## Crystals of space group P-4m2 that contain bismuth: computed density, formation energy and lattice parameter a

Listed are 18 crystals of space group P-4m2 that contain bismuth with their density, formation energy and lattice parameter a, all calculated with PBEsol as implemented in VASP. These results do not tell whether each crystal can be prepared, and some of the structures exist only on paper.

| crystal | density (g/cm³) | formation energy (eV/atom) | a (Å) |
|---|---|---|---|
| BaSrBi3Sb3 | 8.315 | -0.477 | 4.9186 |
| AlIn5Bi6 | 8.950 | 0.012 | 4.8685 |
| Li4Ag2BiSb | 6.532 | -0.423 | 4.6923 |
| Gd2AuBi4 | 11.400 | -0.620 | 4.5659 |
| AlBiSb2 | 5.624 | 0.165 | 4.5161 |
| AlGa7Bi8 | 7.145 | 0.063 | 4.4842 |
| CdGeBi2 | 9.192 | 0.152 | 4.4415 |
| Ca2ZrMnBi4 | 8.121 | -0.394 | 4.4262 |
| Al2BiSb | 5.220 | 0.001 | 4.4244 |
| Ca2HfMnBi4 | 8.873 | -0.353 | 4.4078 |
| ZrTiCo2Bi2 | 10.114 | -0.415 | 4.2786 |
| Al2BiAs | 5.176 | -0.108 | 4.2428 |
| Ga2BiAs | 6.520 | -0.070 | 4.2318 |
| Zr2InBiTe2 | 8.629 | -0.632 | 4.1033 |
| Zr2GaBiTe2 | 8.590 | -0.723 | 3.9988 |
| Zr2AlBiTe2 | 8.054 | -0.694 | 3.9917 |
| GaBiN2 | 8.246 | 0.288 | 3.4504 |
| Ni2BiBr | 8.051 | 0.202 | 3.4483 |

The lattice parameters a span 3.4483 Å (Ni2BiBr) to 4.9186 Å (BaSrBi3Sb3). The density and the lattice parameter a show no clear relation in this table.